### Calculated formation energy, density of states near the Fermi level and volume per atom of crystals that contain copper

The formation energy, density of states near the Fermi level and volume per atom reported here for 9 crystals that contain copper are calculated values. I obtained them with r2SCAN, as implemented in VASP, and list them in the table.

| crystal | formation energy (eV/atom) | DOS within 0.2 eV of the Fermi level (states/eV per atom) | volume per atom (Å³) |
|---|---|---|---|
| SrMnCuAs2 (I-4m2) | -0.7683 | 0.2 | 20.6 |
| CuAu3Sn4 (P2/m) | -0.0968 | 0.3 | 21.9 |
| NiCuSn8 (C222) | 0.0603 | 0.4 | 23.3 |
| Cu2SnSb (Cmmm) | 0.3441 | 0.4 | 18.8 |
| Ti2Cu5AgMo2 (P4mm) | 0.0800 | 0.4 | 14.1 |
| Al2Ni3Cu3 (Pmm2) | -0.3141 | 0.5 | 11.5 |
| TiAl2NiCu4 (Pmmm) | -0.1551 | 0.6 | 12.7 |
| Ti3Cu5Mo2 (P3m1) | 0.1992 | 0.9 | 14.2 |
| FeCu3 (Cu3Au type) | 0.2207 | 1.1 | 11.9 |

In this set, the volume per atom is largest for NiCuSn8 and smallest for Al2Ni3Cu3, at 23.3 Å³ and 11.5 Å³ respectively. On the whole, the volume per atom falls as the density of states near the Fermi level rises: where the density of states near the Fermi level is higher, the volume per atom is mostly smaller. The trend breaks down for NiCuSn8 relative to SrMnCuAs2. Its density of states near the Fermi level is higher, at 0.4 states/eV per atom against 0.2 states/eV per atom, but its volume per atom is larger, at 23.3 Å³ against 20.6 Å³. Averaged over the 3 crystals that contain tin, the volume per atom is 21.3 Å³. For the other crystals the mean is 14.2 Å³.